# Band gap, volume per atom and density of crystals of space group Cm

This table records the calculated band gap, volume per atom and density for 8 crystals of space group Cm. All calculations were done with vdW-DF-C09 in SIESTA.

| crystal | band gap (eV) | volume per atom (Å³) | density (g/cm³) |
|---|---|---|---|
| Ga5InN6 | 1.18 | 12.264 | 6.18 |
| Al2In2BP5 | 0.71 | 20.484 | 3.64 |
| Ti2TeSe2S | 0.00 | 21.876 | 5.23 |
| Ge2Sn2C | 0.00 | 22.381 | 5.86 |
| Hf2TeSe2S | 0.00 | 24.966 | 7.48 |
| Zr2TeSe2S | 0.00 | 25.222 | 5.49 |
| AlGaIn2SbAs3 | 0.00 | 27.546 | 5.07 |
| BaMnAsCl | 0.48 | 27.690 | 4.54 |

Comparing the density with the band gap gave no clear pattern for the crystals in the table. We compared the 3 crystals that contain selenium with the rest: their mean density was 6.07 g/cm³, compared with 5.06 g/cm³ for the others.

The results did not tell us which of these crystals can actually be made, and some of them have so far existed only on paper.